Below are 7 crystals of two elements with their refractive index at 589 nm, minimum direct gap and median optical transition energy. The values come from calculations with HSE06, run in VASP.

```
crystal            refractive index at 589 nm  minimum direct gap (eV)  median optical transition energy (eV)
SiN2 (Pa-3)                               2.2                    7.462                                  12.64
MgO (rock salt)                           1.6                    6.564                                  13.55
LiO (P4_2/mnm)                            1.5                    5.906                                  11.81
BAs (zinc blende)                         3.0                    4.145                                   6.73
Mg2C3 (Pnnm)                              2.4                    3.546                                   5.98
In2S3 (Cc)                                2.4                    2.726                                   6.86
FeSi (P2_13)                              4.4                    1.525                                   4.74
```

Of these crystals, FeSi has the highest refractive index at 589 nm, at 4.4. LiO has the lowest refractive index at 589 nm, at 1.5. Where the refractive index at 589 nm is higher, the median optical transition energy is mostly lower. An exception is SiN2. It has a higher refractive index at 589 nm than LiO (2.2 and 1.5), yet a higher median optical transition energy (12.64 eV and 11.81 eV).